Below are maximum zone-centre phonon frequency without LO shift, Young's modulus and lattice parameter b of 13 crystals of space group P2/m that contain sulfur. All values were calculated with PET-OMat-S using UPET.

| crystal | max. phonon at Γ, no LO shift (cm⁻¹) | Young's modulus (GPa) | b (Å) |
|---|---|---|---|
| MnReS4 | 443 | 224.93 | 3.27 |
| NaNbCrS4 | 373 | 58.38 | 3.46 |
| Li2HfNiS4 | 396 | 76.67 | 3.48 |
| ScAlSeS2 | 428 | 78.49 | 3.50 |
| MgReS4 | 358 | 110.77 | 3.62 |
| VPdTe2S2 | 311 | 52.67 | 3.64 |
| TiPdTe2S2 | 323 | 49.59 | 3.69 |
| NaCrTeS4 | 323 | 47.04 | 3.70 |
| LiNiSe2S2 | 442 | 50.49 | 3.72 |
| ZrPdTe2S2 | 293 | 48.42 | 3.74 |
| NiCuSe2S2 | 393 | 45.01 | 3.74 |
| PdSnTe2S2 | 281 | 40.91 | 3.81 |
| Pb6Te2SeS3 | 177 | 59.67 | 4.40 |

The Young's modulus is highest for MnReS4 at 224.93 GPa and lowest for PdSnTe2S2 at 40.91 GPa. As a rule, the entries with higher Young's moduli show smaller lattice parameters b. The trend breaks for Pb6Te2SeS3 and NaCrTeS4. Although the Young's modulus of Pb6Te2SeS3 is higher, at 59.67 GPa against 47.04 GPa, its lattice parameter b of 4.40 Å is larger than the 3.70 Å of NaCrTeS4.